# Crystals that contain nickel: computed density of states near the Fermi level and maximum atomic spin moment

Listed below are the density of states near the Fermi level and maximum atomic spin moment of 18 crystals that contain nickel. The values were calculated with FLEUR at the LDA level. The geometries used here were obtained from an earlier relaxation with PBEsol.

| crystal | structure | DOS within 0.2 eV of the Fermi level (states/eV per atom) | max. spin moment of an atom (μB) |
|---|---|---|---|
| Mn3NiN | Pm-3m | 1.33 | 0.00 |
| MnCoNi | P3m1 | 1.69 | 0.00 |
| Co2Ni2SiGe | P3m1 | 0.75 | 0.00 |
| CoNiSi2 | Pmm2 | 0.47 | 0.00 |
| ScNi3 | Cu3Au type | 1.23 | 0.00 |
| Ni2Pd | P6_3/mmc | 2.03 | 0.63 |
| Ni3Pt | Pmmm | 1.68 | 0.67 |
| Ni5Pd3 | P2/m | 1.69 | 0.77 |
| CoNi3 | R-3m | 1.26 | 1.61 |
| Co5Ni | P2/m | 1.15 | 1.62 |
| CoNi6 | C2/m | 1.37 | 1.67 |
| CrFeNiCu | P4mm | 1.04 | 2.14 |
| Fe2Co2Ni | I4mm | 1.38 | 2.47 |
| FeNi3 | Pmmm | 1.09 | 2.54 |
| Fe2Co3Ni2Pt | Pmmm | 0.88 | 2.62 |
| FeNi6Pt | P4/mmm | 1.32 | 2.72 |
| FeNiPt2 | Pmmm | 1.22 | 2.82 |
| MnFeNiPt | P4mm | 1.19 | 3.03 |

For the crystals considered here, density of states near the Fermi level and maximum atomic spin moment vary largely independently of each other. The 7 crystals that contain iron show a mean maximum atomic spin moment of 2.62 μB, compared with 0.63 μB for the remaining ones. Although the densities of states near the Fermi level of ScNi3 and FeNiPt2 are almost equal, at 1.23 states/eV per atom and 1.22 states/eV per atom, their maximum atomic spin moments differ markedly, at 0.00 μB and 2.82 μB.